### Mean nearest-neighbour distance, effective electron mass and electronic permittivity across crystals of space group F-43m

The table below collects the mean nearest-neighbour distance, effective electron mass and electronic permittivity for 6 crystals of space group F-43m, computed with PBE in Quantum ESPRESSO 7.5.

| crystal | mean nearest-neighbour distance (Å) | electron mass (mₑ) | electronic relative permittivity |
|---|---|---|---|
| CsKAgSbCl6 | 2.90 | 0.35 | 4.292 |
| SiGeO4 | 1.64 | 0.48 | 2.185 |
| RbClO4 | 1.77 | 0.59 | 2.051 |
| HfSiO4 | 1.68 | 0.65 | 2.219 |
| CsKTeCl6 | 2.84 | 0.67 | 3.098 |
| CsRbKScH6 | 2.33 | 0.84 | 3.116 |

Nothing in the table has a mean nearest-neighbour distance above that of CsKAgSbCl6, 2.90 Å, or below that of SiGeO4, 1.64 Å. As a rough rule in this table, a larger mean nearest-neighbour distance goes along with a higher electronic permittivity, with some exceptions. One exception is RbClO4 against SiGeO4: RbClO4 has the larger mean nearest-neighbour distance (1.77 Å against 1.64 Å), yet its electronic permittivity is lower, 2.051 against 2.185.